**Formation energy, band gap and mean nearest-neighbour distance, crystals of three elements**

Listed here are 10 crystals of three elements and their formation energy, band gap and mean nearest-neighbour distance, each value calculated by SIESTA with PBE+D3(BJ). Measured band gaps are usually larger than those from PBE+D3(BJ).

| crystal | formation energy (eV/atom) | band gap (eV) | mean nearest-neighbour distance (Å) |
|---|---|---|---|
| MgSnN2 (R3m) | -0.43 | 0.00 | 2.0657 |
| GaInSe2 (Pmn2_1) | -0.54 | 0.43 | 2.5342 |
| Cd7Se6S (Imm2) | -0.56 | 0.73 | 2.6211 |
| Ga4Se3S (Cm) | -0.64 | 0.94 | 2.4362 |
| SiSnC2 (P3m1) | 0.44 | 0.97 | 1.9843 |
| Al2SeS (P3m1) | -0.82 | 1.29 | 2.3965 |
| AlAgS2 (P3m1) | -0.84 | 1.79 | 2.4082 |
| MgZnO2 (Pmc2_1) | -2.12 | 2.12 | 1.9788 |
| CaGeN2 (I-42d) | -0.90 | 2.64 | 2.0242 |
| NaBF4 (Cmcm) | -3.08 | 8.07 | 1.5653 |

Mean nearest-neighbour distance spans from 1.5653 Å for NaBF4 to 2.6211 Å for Cd7Se6S. Crystals with a larger mean nearest-neighbour distance mostly have a smaller band gap, with some exceptions. One exception: the mean nearest-neighbour distance of Ga4Se3S is larger than that of MgSnN2, 2.4362 Å against 2.0657 Å, yet its band gap, 0.94 eV, is larger than 0.00 eV.